I calculated the density and volume per atom of 13 crystals that contain magnesium with MACE-MPA-0, using MACE, and put the results in the table below. The mean atomic mass isn't a calculated result. It follows directly from the formula.

```
crystal          structure  density (g/cm³)  volume per atom (Å³)  mean atomic mass (u)
Ba2MgIrO6            Fm-3m             7.07                13.783                 58.72
CaMgHf2P4           P4/mmm             5.88                19.232                 68.16
MgCd5O6                 Cm             5.85                16.144                 56.86
MgIn2SnN4               Pm             5.84                15.248                 53.59
MgHgH3F               Amm2             5.41                12.627                 41.15
Mg2ZnCdSe4            R-3m             5.31                21.194                 67.79
MgCd2S3               Immm             4.80                19.915                 57.55
MgZnAl2Ga2O8          Imm2             4.75                10.259                 29.36
Mg2ZrSnO6             I4/m             4.67                12.605                 35.45
Mg2Al3InO8              Cm             4.11                10.747                 26.60
Mg3Zn4CdS8              Pm             3.31                22.023                 43.96
MgBe5B4O12            P2/m             3.03                 7.582                 13.85
Mg2C          antifluorite             2.48                13.542                 20.21
```

Ba2MgIrO6 has the highest density in the table at 7.07 g/cm³, and Mg2C has the lowest density at 2.48 g/cm³. The density and the mean atomic mass follow each other fairly well: a higher density mostly means a higher mean atomic mass, with some exceptions. One case that doesn't fit is MgCd5O6 compared with Mg2ZnCdSe4. The density of MgCd5O6 is 5.85 g/cm³ and that of Mg2ZnCdSe4 is 5.31 g/cm³, but the mean atomic mass of MgCd5O6 (56.86 u) is lower than the 67.79 u of Mg2ZnCdSe4. Mg2ZnCdSe4 has heavier atoms than MgCd5O6, yet it is less dense. The reason is that each atom in Mg2ZnCdSe4 occupies 21.194 Å³, while in MgCd5O6 it occupies 16.144 Å³. Another exception is MgZnAl2Ga2O8: its density is higher than that of Mg3Zn4CdS8 (4.75 g/cm³ against 3.31 g/cm³), yet its mean atomic mass is lower (29.36 u against 43.96 u). I would explain the lower density of Mg3Zn4CdS8 by the space its atoms need. The volume per atom is 22.023 Å³, compared with 10.259 Å³ in MgZnAl2Ga2O8, which outweighs the heavier atoms. The density of MgHgH3F (5.41 g/cm³) is very close to that of Mg2ZnCdSe4 (5.31 g/cm³). Their mean atomic mass is not: I get 41.15 u and 67.79 u.